# Crystals with the rock-salt structure that contain nitrogen: Poisson's ratio, mean nearest-neighbour distance and shear modulus

Here are the Poisson's ratio, mean nearest-neighbour distance and shear modulus for 6 crystals with the rock-salt structure that contain nitrogen. All values were calculated with PW91, using VASP.

```
crystal	Poisson's ratio	mean nearest-neighbour distance (Å)	shear modulus (GPa)
VN	0.2827	2.06	162.00
InN	0.2567	2.35	93.36
NbN	0.3237	2.23	123.44
AlN	0.1681	2.03	215.62
ZrN	0.2501	2.30	150.59
ScN	0.1914	2.26	156.82
```

On the whole, the mean nearest-neighbour distance tends to be smaller where the shear modulus is higher. Compare ZrN and NbN: the shear modulus is higher for ZrN (150.59 GPa, against 123.44 GPa), but the mean nearest-neighbour distance is larger (2.30 Å, against 2.23 Å). InN has the largest mean nearest-neighbour distance in the table, 2.35 Å, and AlN the smallest, 2.03 Å.